The table lists 12 crystals with the wurtzite structure together with their volume per atom and band gap, calculated with RPBE in SIESTA. Unlike the other columns, the mean atomic mass is obtained from the formula and not from calculation.

\begin{tabular}{lrrr}
\hline
crystal & mean atomic mass (u) & volume per atom (Å³) & band gap (eV) \\
\hline
CdTe & 120.00 & 37.34 & 0.766 \\
ZnTe & 96.49 & 30.57 & 1.388 \\
InN & 64.41 & 16.90 & 0.000 \\
AlAs & 50.95 & 24.24 & 1.774 \\
GaP & 50.35 & 21.78 & 1.347 \\
GaN & 41.87 & 12.18 & 1.667 \\
AlP & 28.98 & 21.26 & 2.052 \\
BP & 20.89 & 12.07 & 1.355 \\
AlN & 20.49 & 10.75 & 4.098 \\
MgO & 20.15 & 12.81 & 3.186 \\
SiC & 20.05 & 10.71 & 2.422 \\
BN & 12.41 & 6.02 & 5.447 \\
\hline
\end{tabular}

The mean atomic mass and the volume per atom tend to rise together across the table. Of InN and GaP, it is InN that has the higher mean atomic mass (64.41 u, against 50.35 u for GaP). Its volume per atom, however, is smaller: 16.90 Å³ against 21.78 Å³. The mean volume per atom is 11.46 Å³ over the 4 crystals that contain nitrogen and 21.35 Å³ over the remaining ones. The series BN 6.02 Å³, AlN 10.75 Å³, GaN 12.18 Å³, InN 16.90 Å³ differs in one element only, taken from successive periods of the same group. The volume per atom increases monotonically along it.

With RPBE, calculated band gaps generally fall below the measured values.